Computed lattice parameter a, longitudinal speed of sound and band gap for crystals of space group I-42d

Calculated lattice parameter a, longitudinal speed of sound and band gap (method PBEsol, code SIESTA) are tabulated for 10 crystals of space group I-42d. No calculation is involved in the mean atomic mass. It is fixed by the formula.

| crystal | a (Å) | mean atomic mass (u) | longitudinal speed of sound (km/s) | band gap (eV) |
|---|---|---|---|---|
| Ga2SiS | 5.5536 | 49.9 | 5.400 | 1.333 |
| GaCuSe2 | 5.6381 | 72.8 | 4.311 | 0.167 |
| Ga2SiSe | 5.7038 | 61.6 | 4.896 | 0.968 |
| Ga2GeSe | 5.7630 | 72.8 | 4.311 | 0.296 |
| LiGaSe2 | 5.8520 | 58.7 | 3.827 | 2.117 |
| LiInSe2 | 5.9623 | 69.9 | 3.298 | 1.632 |
| MgSiAs2 | 5.9659 | 50.6 | 5.259 | 1.239 |
| CdSnAs2 | 6.1395 | 95.2 | 3.975 | 0.000 |
| Cd2TeS | 6.1431 | 96.1 | 3.715 | 0.798 |
| LiInTe2 | 6.4441 | 94.2 | 2.912 | 1.443 |

Of all entries, the longitudinal speed of sound is highest for Ga2SiS, at 5.400 km/s, and lowest for LiInTe2, at 2.912 km/s. Where the longitudinal speed of sound is higher, the lattice parameter a is usually smaller. Compare MgSiAs2 and GaCuSe2: longitudinal speed of sound 5.259 km/s and 4.311 km/s, lattice parameter a 5.9659 Å and 5.6381 Å. Despite the higher longitudinal speed of sound, MgSiAs2 has the larger lattice parameter a. Crystals that contain silicon, 3 in total, average 5.185 km/s in longitudinal speed of sound. The remaining crystals average 3.764 km/s.